## Calculated substitution energy, maximum atomic spin moment and distance to the site's neighbours of manganese-doped crystals

For 15 manganese-doped crystals, the substitution energy, maximum atomic spin moment and distance to the site's neighbours come from calculations with PBEsol in the unnamed plane-wave code. The table collects them.

| crystal | crystal structure | defect | substitution energy (eV) | max. spin moment of an atom (μB) | mean distance to neighbours (Å) |
|---|---|---|---|---|---|
| WO3 | P6/mmm | Mn-doped, cell of 24 atoms | 5.82 | 0.965 | 1.8310 |
| TaNbC2 | R-3m | Mn-doped, cell of 28 atoms | 2.49 | 2.166 | 2.1582 |
| AlPt | P2_13 | Mn-doped, cell of 32 atoms | 2.10 | 3.226 | 2.6495 |
| MgSe | zinc blende | Mn-doped, cell of 54 atoms | 1.98 | 4.258 | 2.5100 |
| ScB2 | P6/mmm | Mn-doped, cell of 24 atoms | 1.55 | 0.786 | 2.4228 |
| AlRu | CsCl type | Mn-doped, cell of 32 atoms | 1.11 | 2.466 | 2.5505 |
| Ba2MgInGe2 | Pmm2 | Mn-doped, cell of 24 atoms | 0.98 | 3.381 | 2.4913 |
| Al3Co | P4/mmm | Mn-doped, cell of 32 atoms | 0.90 | 1.828 | 2.5705 |
| Co3Mo | P6_3/mmc | Mn-doped, cell of 24 atoms | 0.87 | 1.819 | 2.4792 |
| AlFeCo2 | Heusler | Mn-doped, cell of 32 atoms | 0.69 | 2.746 | 2.4360 |
| CoB | Pnma | Mn-doped, cell of 32 atoms | 0.40 | 1.019 | 2.1057 |
| FeNi | P4/mmm | Mn-doped, cell of 32 atoms | 0.31 | 2.581 | 2.4858 |
| FeNi2 | I4/mmm | Mn-doped, cell of 27 atoms | 0.27 | 2.801 | 2.4822 |
| FeGe | P2_13 | Mn-doped, cell of 32 atoms | 0.02 | 2.056 | 2.6380 |
| NbMoN2 | P-6m2 | Mn-doped, cell of 36 atoms | -0.56 | 3.457 | 2.2147 |

The data give no clear trend between the substitution energy and the maximum atomic spin moment. The substitution energy is highest for Mn-doped WO3 (5.82 eV) and lowest for Mn-doped NbMoN2 (-0.56 eV).